Crystals of space group P4/mmm: mean nearest-neighbour distance and density

This page collects calculated mean nearest-neighbour distance and density for 11 crystals of space group P4/mmm. The calculations used SevenNet-l3i5 as implemented in SevenNet 0.13.0. Unlike the other columns, the mean atomic mass needs no calculation and follows from the formula.

```
crystal     mean nearest-neighbour distance (Å)  mean atomic mass (u)  density (g/cm³)
TiNiSi2                                   2.580                    41             5.25
YMg2TaO6                                  2.143                    41             4.87
MnCrTe2                                   2.860                    91             6.37
SrCaNb2O6                                 2.202                    41             5.05
Na2Sn2O5                                  2.168                    40             4.72
KScTi2O6                                  2.079                    28             3.94
Ba2LaTaO6                                 2.288                    69             6.79
ZnPbS2                                    2.816                    84             6.26
Ba2YCu3O8                                 2.133                    49             6.32
BaSrZrHfO6                                2.260                    59             6.63
Sr2RuPbO6                                 2.185                    58             6.76
```

MnCrTe2 has the largest mean nearest-neighbour distance, at 2.860 Å. KScTi2O6 has the smallest, at 2.079 Å. The mean atomic mass mostly follows the mean nearest-neighbour distance. A crystal whose mean nearest-neighbour distance is larger usually also has a higher mean atomic mass. Compare TiNiSi2 and Sr2RuPbO6: the mean nearest-neighbour distance of TiNiSi2 is larger (2.580 Å against 2.185 Å), while its mean atomic mass of 41 u is lower than the 58 u of Sr2RuPbO6. A further case is SrCaNb2O6 against Ba2YCu3O8: mean nearest-neighbour distance of 2.202 Å for SrCaNb2O6 and 2.133 Å for Ba2YCu3O8, so SrCaNb2O6 has the larger mean nearest-neighbour distance, whereas the mean atomic mass of SrCaNb2O6 is lower (41 u against 49 u).